This table presents the band gaps of 9 crystals of space group I-42m. The values were computed with SCAN using VASP. The crystal structures used in these calculations had previously been relaxed with r2SCAN. The mean atomic mass is obtained from the formula, not from the computational results.

```
crystal     mean atomic mass (u)  band gap (eV)
LaLuAl2O6                     46           4.31
Hg4Te3Se                     158           0.00
KLaTi2O6                      37           2.35
CaTi2PbO6                     44           2.27
HfSn3O8                       55           2.37
LuScIn2O6                     55           2.17
Ba6AlGaO10                    60           0.00
KLaZr2O6                      46           4.21
KLaHf2O6                      63           4.55
```

No clear relation between the band gap and the mean atomic mass appears in this table. Those 4 crystals in the table that contain lanthanum average 3.85 eV in band gap, while the others average 1.36 eV.